**Calculated values of mean nearest-neighbour distance and density for crystals of space group Fd-3m that contain oxygen**

For 7 crystals of space group Fd-3m that contain oxygen, the table gives the mean nearest-neighbour distance and density as we calculate them with CHGNet 0.3.0+D3(BJ), using the chgnet package. The mean atomic mass does not come from the calculations: it follows from the formula.

| crystal | mean nearest-neighbour distance (Å) | density (g/cm³) | mean atomic mass (u) |
|---|---|---|---|
| Bi2O3 | 2.15 | 8.81 | 93.2 |
| Sb2O3 | 2.02 | 5.98 | 58.3 |
| As2O3 | 1.83 | 4.20 | 39.6 |
| SnO2 | 1.93 | 2.83 | 50.2 |
| GeO2 | 1.72 | 2.76 | 34.9 |
| SiO2 | 1.61 | 1.94 | 20.0 |
| TiO2 | 1.82 | 1.80 | 26.6 |

Sorting the rows by mean atomic mass shows that the mean nearest-neighbour distance mostly grows along with it, so a higher mean atomic mass tends to mean a larger mean nearest-neighbour distance. GeO2 and TiO2 go against this tendency: GeO2 has the higher mean atomic mass (34.9 u against 26.6 u), yet its mean nearest-neighbour distance is smaller, 1.72 Å against 1.82 Å.

Down the group, the mean nearest-neighbour distance grows step by step: SiO2 1.61 Å, GeO2 1.72 Å, SnO2 1.93 Å. Bi2O3 has the largest mean nearest-neighbour distance in the table, 2.15 Å, and SiO2 has the smallest mean nearest-neighbour distance, 1.61 Å.